Listed here are 7 crystals with the bcc structure together with their volume per atom and elastic constant C12, which were obtained from PET-OMAD-S calculations in UPET.

```
crystal,volume per atom (Å³),C12 (GPa)
Na,36.24,7.8
Ca,40.05,16.0
K,70.58,6.1
Ta,17.66,163.4
V,12.94,136.2
In,25.83,40.7
Zr,21.77,88.6
```

Across the table, the volume per atom ranges from 12.94 Å³ for V to 70.58 Å³ for K. Moving to entries with a higher elastic constant C12, one usually finds that the volume per atom is smaller. An exception is Ca: its elastic constant C12 (16.0 GPa) is higher than that of Na (7.8 GPa), yet its volume per atom, 40.05 Å³, is larger than that of Na (36.24 Å³).